## Crystals of four elements: maximum instantaneous d-shell moment and maximum lasting d-shell moment

We calculated the maximum instantaneous d-shell moment and maximum lasting d-shell moment of 8 crystals of four elements with PBEsol+DMFT. The calculations were run in w2dynamics 1.1.5 on the bands of Quantum ESPRESSO 7.5. The results are in the table. Before these calculations, the structures had been relaxed with a different method, PBEsol. The DMFT results are for the paramagnetic state at 600 K. The mean atomic mass follows from the formula alone. It is not a result of the calculations.

```
crystal               max. instantaneous moment of a d shell (μB)  max. lasting moment of a d shell (μB)  mean atomic mass (u)
SrTaNiAs2 (I-4m2)                                             1.0                                   0.08                 95.42
Ba2NiPtSe6 (P-3m1)                                            1.1                                   0.12                100.23
LaTiAl2O6 (P-3m1)                                             1.3                                   0.99                 33.67
TiAl5AgW2 (Fmm2)                                              1.6                                   0.23                 73.15
CoCuPdPt (Pmmm)                                               2.0                                   1.80                105.99
Fe2Ni2Ir5Si (P4/mmm)                                          2.1                                   1.20                121.83
FeCoNiPt (Pmmm)                                               2.8                                   2.51                 92.14
Mn3Fe6SiGe2 (Immm)                                            3.1                                   2.77                 56.10
```

Mn3Fe6SiGe2 has the largest maximum lasting d-shell moment in the table, at 2.77 μB. SrTaNiAs2 has the smallest maximum lasting d-shell moment, at 0.08 μB. The maximum lasting d-shell moment and the maximum instantaneous d-shell moment tend to rise together. A crystal with a larger maximum lasting d-shell moment usually has a larger maximum instantaneous d-shell moment too. LaTiAl2O6 and TiAl5AgW2 go against this trend. The maximum lasting d-shell moment of LaTiAl2O6 is larger (0.99 μB against 0.23 μB). But its maximum instantaneous d-shell moment is smaller (1.3 μB against 1.6 μB). Of the crystals in the table, 3 contain iron. On average, their maximum lasting d-shell moment is 2.16 μB. For the remaining ones it is 0.64 μB.

Not all of these crystals may be possible to make. Calculations like these cannot tell. Some exist only on paper.